Crystals of space group R-3m: calculated bulk moduli

We calculated the bulk moduli of 7 crystals of space group R-3m with LDA, using the unnamed code, and collect the results in the table below. Unlike the other columns, the mean atomic mass does not result from the calculations and is obtained from the formula alone.

| crystal | bulk modulus (GPa) | mean atomic mass (u) |
|---|---|---|
| MgZnO2 | 189 | 30.4 |
| Bi2Te2Se | 41 | 150.4 |
| RuIr | 387 | 146.6 |
| YOF | 160 | 41.3 |
| Re | 405 | 186.2 |
| CuAu | 187 | 130.3 |
| PbI2 | 16 | 153.7 |

The bulk modulus does not follow the mean atomic mass in any clear way across the table. Among the crystals considered, Re has the highest bulk modulus (405 GPa), whereas PbI2 has the lowest bulk modulus (16 GPa).